### Computed minimum optical phonon frequency and volume per atom of selected crystals that contain platinum

The following values of the minimum optical phonon frequency and volume per atom refer to 10 crystals that contain platinum and were obtained from SevenNet-0 calculations performed with SevenNet 0.13.0.

```
crystal                min. optical phonon at Γ (cm⁻¹)  volume per atom (Å³)
Cu3Pt (Cu3Au type)                                 113                 12.86
Mn5Pd3Pt2 (P2/m)                                    57                 15.23
CoPtAsI (P3m1)                                      43                 19.63
YPt6B2 (P6/mmm)                                     53                 16.86
Co2PdPt (Pmmm)                                      65                 13.48
NiPtRhRu (Pmmm)                                     31                 13.68
MgPtSb (half-Heusler)                              131                 21.39
Al2CoPt (P4/mmm)                                    46                 13.12
Ni7PtSi4 (Pmm2)                                    −63                 11.56
CoPt (P4/mmm)                                      118                 13.58
```

For this set of crystals, knowing the volume per atom gives little indication of the minimum optical phonon frequency. At the upper end of the minimum optical phonon frequency values stands MgPtSb, with 131 cm⁻¹. At the lower end stands Ni7PtSi4, with −63 cm⁻¹. An imaginary phonon frequency is shown in the table as a negative value. Such a frequency indicates that the structure does not represent a stable form.